Computed density of states near the Fermi level and mean nearest-neighbour distance for a set of crystals that contain nickel

The following table holds the density of states near the Fermi level and mean nearest-neighbour distance of 13 crystals that contain nickel. The values come from calculations in the unnamed code with r2SCAN. The mean atomic mass requires no calculation. It is fixed by the formula.

| crystal | structure | DOS within 0.2 eV of the Fermi level (states/eV per atom) | mean nearest-neighbour distance (Å) | mean atomic mass (u) |
|---|---|---|---|---|
| La2InNi2 | P4/mbm | 0.7 | 2.7971 | 102.0 |
| NiCuAg4Sn2 | Pmm2 | 0.3 | 2.7833 | 98.9 |
| LaNi2 | cubic Laves | 0.6 | 2.7337 | 85.4 |
| In2Ni3Bi2 | C2/m | 0.5 | 2.6147 | 117.7 |
| Nb2Ni | I4/mcm | 1.1 | 2.5647 | 81.5 |
| InNi2Bi | P4mm | 0.4 | 2.5568 | 110.3 |
| Mn5Ni4Pt | P4/mmm | 0.3 | 2.5448 | 70.5 |
| Nb2VNi | Ama2 | 1.3 | 2.5208 | 73.9 |
| Fe5Ni4Pt | P4/mmm | 0.7 | 2.5137 | 70.9 |
| MnGaNi2 | Heusler | 0.7 | 2.4979 | 60.5 |
| Co3Ni4Cu3 | P3m1 | 0.7 | 2.4562 | 60.2 |
| NiPtSi2 | Pmc2_1 | 0.2 | 2.3165 | 77.5 |
| Ca2Ni2O5 | P4/mmm | 0.4 | 1.9986 | 30.8 |

Crystals with a higher mean atomic mass tend to have a larger mean nearest-neighbour distance. The tendency does not hold for InNi2Bi compared with LaNi2. Although the mean atomic mass of InNi2Bi is higher, at 110.3 u against 85.4 u, its mean nearest-neighbour distance of 2.5568 Å is smaller than the 2.7337 Å of LaNi2.